Table of formation energy and volume per atom for crystals that contain germanium

Formation energy and volume per atom, calculated with SevenNet-0 in SevenNet, for 9 crystals that contain germanium. Values are below. Mean atomic mass was taken from the chemical formula. No calculation involved.

| crystal | mean atomic mass (u) | formation energy (eV/atom) | volume per atom (Å³) |
|---|---|---|---|
| HfFeGe (P-62m) | 102.32 | -0.5985 | 15.292 |
| Pd6Si2Ge (P-62c) | 85.26 | -0.6349 | 14.926 |
| Ni3PtSiGe3 (Pm) | 77.14 | -0.4086 | 14.080 |
| SiGe2Sn (R3m) | 73.01 | 0.0571 | 25.525 |
| ZrSi4Ge5 (I-4m2) | 56.67 | 0.0915 | 23.066 |
| Si5Ge2Sn (R3m) | 50.55 | 0.0609 | 22.702 |
| Ge3P4 (Fd-3m) | 48.83 | 0.0585 | 19.490 |
| ZrGeSn2O8 (I-4) | 44.11 | -2.0133 | 11.346 |
| Mg2GeSnN4 (Pc) | 37.00 | -0.5073 | 13.205 |

Volume per atom runs from 11.346 Å³ for ZrGeSn2O8 up to 25.525 Å³ for SiGe2Sn. Volume per atom and formation energy tend to rise together here. There are exceptions.

Not all pairs follow. For HfFeGe, volume per atom is 15.292 Å³ and formation energy is -0.5985 eV/atom. For Ni3PtSiGe3, volume per atom is 14.080 Å³ and formation energy is -0.4086 eV/atom. So the larger volume per atom comes with the lower formation energy here. Pd6Si2Ge also goes against the trend when compared with Mg2GeSnN4. Its volume per atom is larger (14.926 Å³ vs. 13.205 Å³). Yet its formation energy is lower (-0.6349 eV/atom vs. -0.5073 eV/atom). Mean volume per atom for the 5 crystals that contain silicon: 20.060 Å³. For the rest: 14.833 Å³.